Table of maximum atomic spin moment, volume per atom and formation energy for crystals of three elements

The table lists the maximum atomic spin moment, volume per atom and formation energy of 8 crystals of three elements. All values were calculated with PBE in VASP.

| crystal | structure | max. spin moment of an atom (μB) | volume per atom (Å³) | formation energy (eV/atom) |
|---|---|---|---|---|
| Ca7Ni4Sn13 | P4/m | 0.0 | 24.5 | -0.497 |
| YNi4Si2 | P4_2/mnm | 0.0 | 13.4 | -0.670 |
| ZrFeSi | Pnma | 0.0 | 14.9 | -0.772 |
| Zr2Ni3Si | P6_3/mmc | 0.0 | 14.2 | -0.644 |
| V3Fe3C4 | Amm2 | 1.4 | 9.2 | 0.189 |
| HfAl6Fe6 | Immm | 1.8 | 13.6 | -0.385 |
| Fe9Ir3B4 | Pm | 2.5 | 10.5 | -0.211 |
| NaCr4Bi12 | Immm | 3.1 | 29.4 | 0.181 |

V3Fe3C4 has the highest formation energy in the table, at 0.189 eV/atom. ZrFeSi has the lowest formation energy, at -0.772 eV/atom. Crystals with a larger maximum atomic spin moment mostly have a higher formation energy as well. This is a trend, not a strict rule. Compare Fe9Ir3B4 with V3Fe3C4. The maximum atomic spin moment is larger for Fe9Ir3B4 (2.5 μB) than for V3Fe3C4 (1.4 μB). But the formation energy of Fe9Ir3B4 (-0.211 eV/atom) is lower than that of V3Fe3C4 (0.189 eV/atom).